**Distance to the site's neighbours and density of states near the Fermi level across molybdenum-doped crystals**

Calculated values of distance to the site's neighbours and density of states near the Fermi level for 13 molybdenum-doped crystals follow. All runs used PBE in VASP.

\begin{tabular}{lrrrr}
\hline
crystal & crystal structure & defect & mean distance to neighbours (Å) & DOS within 0.4 eV of the Fermi level (states/eV per atom) \\
\hline
HfTiC2 & Pmmn & Mo-doped, cell of 32 atoms & 2.21 & 0.226 \\
Ta3WN4 & P-6m2 & Mo-doped, cell of 32 atoms & 2.23 & 0.248 \\
ZrHfC2 & R-3m & Mo-doped, cell of 28 atoms & 2.26 & 0.212 \\
HfTaNbC3 & I4mm & Mo-doped, cell of 30 atoms & 2.27 & 0.319 \\
ZrHf3N4 & P4/mmm & Mo-doped, cell of 32 atoms & 2.28 & 0.324 \\
ZrHfN2 & P4/mmm & Mo-doped, cell of 32 atoms & 2.29 & 0.322 \\
TiSi2 & Fddd & Mo-doped, cell of 36 atoms & 2.68 & 0.335 \\
HfRh3 & Cu3Au type & Mo-doped, cell of 32 atoms & 2.73 & 0.830 \\
W & bcc & Mo-doped, cell of 32 atoms & 2.76 & 0.473 \\
Al3Ir & P6\_3/mmc & Mo-doped, cell of 48 atoms & 2.76 & 0.336 \\
Nb & bcc & Mo-doped, cell of 32 atoms & 2.82 & 1.355 \\
Ti & hcp & Mo-doped, cell of 36 atoms & 2.89 & 1.297 \\
ZrFePdSi2 & I-4m2 & Mo-doped, cell of 25 atoms & 3.03 & 0.640 \\
\hline
\end{tabular}

The distance to the site's neighbours tends to be larger where the density of states near the Fermi level is higher. One exception: Mo-doped Nb has a higher density of states near the Fermi level than Mo-doped ZrFePdSi2 (1.355 states/eV per atom against 0.640 states/eV per atom), while its distance to the site's neighbours is smaller (2.82 Å against 3.03 Å). The density of states near the Fermi level averages 0.252 states/eV per atom over the 3 crystals that contain carbon and 0.616 states/eV per atom over all others.